### Elastic constant C44, bulk modulus and Debye temperature for crystals of space group P4/mmm: calculated values

We computed elastic constant C44, bulk modulus and Debye temperature with PET-OMat-S in UPET for 8 crystals of space group P4/mmm, and the table gives the results. Unlike the other columns, the mean atomic mass needs no calculation, since the formula fixes it.

| crystal | C44 (GPa) | mean atomic mass (u) | bulk modulus (GPa) | elastic Debye temperature (K) |
|---|---|---|---|---|
| NiPt2Ru | 109.40 | 137 | 239 | 339.5 |
| PdRu | 156.24 | 104 | 223 | 423.4 |
| Mn5Co4Pt | 108.28 | 71 | 198 | 421.7 |
| Mn4Co3Pd | 101.05 | 63 | 194 | 432.2 |
| Al3Rh2Ru | 107.67 | 65 | 191 | 518.1 |
| Al2CuRu | 99.21 | 55 | 154 | 498.2 |
| NaNbSO2 | 41.82 | 36 | 129 | 585.5 |
| Hg2Pd | 21.36 | 169 | 62 | 150.8 |

The highest Debye temperature in the table belongs to NaNbSO2 (585.5 K), the lowest to Hg2Pd (150.8 K). For most of these crystals, a higher mean atomic mass goes along with a lower Debye temperature. The tendency does not hold for PdRu and Mn5Co4Pt. The mean atomic mass is 104 u for PdRu and 71 u for Mn5Co4Pt, while the Debye temperature is 423.4 K and 421.7 K respectively, so the Debye temperature of PdRu is higher. The 3 crystals that contain palladium have a mean Debye temperature of 335.5 K, and the others one of 472.6 K.